**Table of crystals that contain lithium with mean nearest-neighbour distance, maximum zone-centre phonon frequency without LO shift and density**

We calculate mean nearest-neighbour distance, maximum zone-centre phonon frequency without LO shift and density for 6 crystals that contain lithium with MEAM, running LAMMPS, and list the results below.

```
crystal              mean nearest-neighbour distance (Å)  max. phonon at Γ, no LO shift (cm⁻¹)  density (g/cm³)
Li7Mg (P-6m2)                                     3.0637                                 259.8             0.73
Li4Mg (C2/m)                                      2.9534                                 485.3             0.81
Li2Mg (cubic Laves)                               2.9564                                 415.2             1.03
LiMg (WC type)                                    3.0214                                 228.7             1.23
LiMg (CsCl type)                                  2.9505                                 274.8             1.31
LiMg7 (P-6m2)                                     3.1211                                 245.7             1.62
```

We see a general tendency for a higher maximum zone-centre phonon frequency without LO shift to go with a smaller mean nearest-neighbour distance. Li7Mg and LiMg (WC type) do not fit the tendency. With the higher maximum zone-centre phonon frequency without LO shift (259.8 cm⁻¹ against 228.7 cm⁻¹), Li7Mg still has the larger mean nearest-neighbour distance (3.0637 Å against 3.0214 Å). The maximum zone-centre phonon frequency without LO shift spans from 228.7 cm⁻¹ for LiMg (WC type) to 485.3 cm⁻¹ for Li4Mg.